The table below gives the volume per atom and effective electron mass of 13 crystals of four elements, calculated with r2SCAN in VASP 6.6.1.

```
crystal       structure  volume per atom (Å³)  electron mass (mₑ)
Hf3Si6Ge3N16         P1                12.282                0.48
TiMnAlPt          F-43m                13.613                0.94
HfAl2SnO6        P4/mmm                 9.984                0.54
ZnHgSeS            P3m1                24.369                0.07
HfGeSn4N8            Pm                15.931                0.19
Sc4GaIn2N7         I4mm                11.599                0.30
Ba2SrSn3O9        P-3m1                13.915                0.20
AlPb2BiO6         Fm-3m                12.796                0.24
CuSi2SnO6          C2/c                12.776                3.60
SrHf2PbO6         P-6m2                15.364                0.51
Cs2NaYCl6         Fm-3m                30.842                1.45
YGaBN3             P3m1                11.638                0.24
ZrHfSn2O8            P2                12.103                0.42
```

No clear relationship between the volume per atom and the effective electron mass emerges from this table. The effective electron masses of AlPb2BiO6 and CuSi2SnO6, at 0.24 mₑ and 3.60 mₑ, are well apart, even though their volumes per atom are nearly equal at 12.796 Å³ and 12.776 Å³.